### Computed Young's modulus, volume per atom and density for crystals of space group Cm

Each row is one of 7 crystals of space group Cm, and the columns give its Young's modulus, volume per atom and density as calculated with PET-MAD-S 1.6+D3(BJ) using UPET.

```json
[
  {"crystal": "GaIn4Sb4P", "Young's modulus (GPa)": 61.1, "volume per atom (Å³)": 31.2, "density (g/cm³)": 5.58},
  {"crystal": "As4P3Br3", "Young's modulus (GPa)": 25.7, "volume per atom (Å³)": 26.0, "density (g/cm³)": 4.04},
  {"crystal": "In3Se2S", "Young's modulus (GPa)": 40.8, "volume per atom (Å³)": 28.3, "density (g/cm³)": 5.22},
  {"crystal": "Sc4AlGaIn2N8", "Young's modulus (GPa)": 336.1, "volume per atom (Å³)": 10.8, "density (g/cm³)": 5.91},
  {"crystal": "Nb2Br7Cl", "Young's modulus (GPa)": 22.4, "volume per atom (Å³)": 28.5, "density (g/cm³)": 4.55},
  {"crystal": "HfTi2Si3C6", "Young's modulus (GPa)": 222.8, "volume per atom (Å³)": 12.0, "density (g/cm³)": 4.96},
  {"crystal": "In6TeSe2S3", "Young's modulus (GPa)": 39.0, "volume per atom (Å³)": 28.8, "density (g/cm³)": 5.14}
]
```

Among these crystals, Nb2Br7Cl has the lowest Young's modulus (22.4 GPa) and Sc4AlGaIn2N8 the highest (336.1 GPa). Compare the density and Young's modulus columns: a higher density tends to go with a higher Young's modulus. One pair that goes against it is In3Se2S (density 5.22 g/cm³, Young's modulus 40.8 GPa) and HfTi2Si3C6 (density 4.96 g/cm³, Young's modulus 222.8 GPa). In3Se2S has the higher density, yet its Young's modulus is lower.